**Calculated band gaps of crystals that contain gallium**

The table lists the band gaps of 11 crystals that contain gallium, calculated with PBE in PySCF. All structures had been relaxed with LDA prior to these calculations. Unlike the other columns, the mean atomic mass comes directly from the formula, not from the calculations.

```
crystal	band gap (eV)	mean atomic mass (u)
Ga2O3 (P-3m1)	2.4	37.5
AlGa2P3 (P3m1)	1.6	43.2
Ga3InN4 (Pm-3m)	0.0	47.5
GaInN2 (P3m1)	0.4	53.1
AlGaIn6N8 (P3m1)	0.5	56.1
GaInP2 (P3m1)	0.8	61.6
Ga3SbP2 (P3m1)	0.0	65.5
RbGaCuAs2 (P-4m2)	0.0	73.7
GaInAs2 (P3m1)	0.0	83.6
GaAlSb2 (P3m1)	0.3	85.1
GaInSb2 (P3m1)	0.0	107.0
```

The band gap shows no steady trend as one element descends its group: GaInN2 0.4 eV, GaInP2 0.8 eV, GaInAs2 0.0 eV, GaInSb2 0.0 eV. A larger band gap mostly goes with a lower mean atomic mass. Compared with Ga3InN4, GaInP2 has a larger band gap, 0.8 eV against 0.0 eV, and nevertheless a higher mean atomic mass, 61.6 u against 47.5 u.

The band gaps given here, computed with PBE, are expected to lie below measured values.